The following values of maximum gap near the Fermi level, distance to the site's neighbours and change in volume per atom were computed for 9 point defects in crystals that contain selenium. All calculations were performed with r2SCAN in VASP.

```
crystal,crystal structure,defect,max. gap near the Fermi level (eV),mean distance to neighbours (Å),change in volume (%)
BeSe,zinc blende,3.7% I,3.12,2.523,1.11
MgSe,rock salt,"As-doped, cell of 32 atoms",2.09,2.706,0.18
Cd3SeS2,P3m1,16.7% As,0.83,2.590,-0.13
ZrHf3Se8,P-4m2,6.25% Cl,0.38,2.738,-1.44
SnSe,rock salt,25% Bi,0.32,3.029,1.91
SnSeS,Imma,"Bi-doped, cell of 24 atoms",0.33,2.783,1.69
Mg2SeS,P-4m2,"Te-doped, cell of 32 atoms",3.07,2.724,1.63
Zn2TeSe,R3m,"I-doped, cell of 28 atoms",1.11,2.881,3.38
ThSeO,P4/nmm,"Te-doped, cell of 24 atoms",1.13,3.332,2.00
```

On the whole, a larger change in volume per atom is accompanied by a larger distance to the site's neighbours, though some exceptions occur. If BeSe with 3.7% I is compared with ZrHf3Se8 with 6.25% Cl, the tendency is seen to be reversed. The change in volume per atom of BeSe with 3.7% I (1.11 %) is larger than that of ZrHf3Se8 with 6.25% Cl (-1.44 %), whereas its distance to the site's neighbours (2.523 Å) is smaller than that of ZrHf3Se8 with 6.25% Cl (2.738 Å). At one end of the range lies I-doped Zn2TeSe, whose change in volume per atom of 3.38 % is the largest in the table. At the other end lies ZrHf3Se8 with 6.25% Cl, with -1.44 %.